## Calculated mean nearest-neighbour distance and surface energy of films with (001) faces that contain oxygen

The table below lists the mean nearest-neighbour distance and surface energy of 19 films with (001) faces that contain oxygen, calculated at the PET-OMat-S+D3(BJ) level with UPET.

| crystal | crystal structure | film | mean nearest-neighbour distance (Å) | surface energy (J/m²) |
|---|---|---|---|---|
| ZrHfO4(001) | P2/c | 5.3 Å | 2.061 | 1.4 |
| ZrTiO4(001) | P2/c | 10.3 Å | 1.941 | 1.2 |
| Ag4WO4(001) | I4/mmm | 9.7 Å | 2.112 | 0.6 |
| TaNO(001) | P2_1/c | 7.6 Å | 1.960 | 2.2 |
| LaScO3(001) | Pnma | 5.6 Å | 2.101 | 1.4 |
| SrZnO2(001) | Pnma | 5.6 Å | 2.030 | 1.1 |
| HfSnO4(001) | P2_1/m | 13.6 Å | 2.070 | 1.5 |
| TiO2(001) | I4_1/amd | 4.8 Å | 1.935 | 1.3 |
| SnO2(001) | rutile | 4.8 Å | 1.988 | 2.2 |
| HfVO4(001) | P2_1 | 5.0 Å | 1.947 | 2.7 |
| ZrGeO4(001) | I4_1/a | 13.2 Å | 1.845 | 1.2 |
| MgTa2O6(001) | P4_2/mnm | 4.6 Å | 1.879 | 2.8 |
| GaBiO3(001) | Pcca | 5.0 Å | 2.045 | 1.1 |
| Zn2CuAs2O8(001) | P-1 | 12.6 Å | 1.772 | 0.5 |
| Si3GeO8(001) | Immm | 9.1 Å | 1.759 | 1.5 |
| MgTi2O5(001) | Cmcm | 10.1 Å | 1.849 | 1.4 |
| Ag2CO3(001) | P2_1/m | 4.9 Å | 1.560 | 0.6 |
| MgO(001) | rock salt | 4.2 Å | 2.106 | 1.3 |
| CaSnO3(001) | Pnma | 5.6 Å | 2.077 | 1.4 |

The mean nearest-neighbour distance does not follow the surface energy in any evident way across this set. The mean nearest-neighbour distance is largest for Ag4WO4(001) (2.112 Å) and smallest for Ag2CO3(001) (1.560 Å).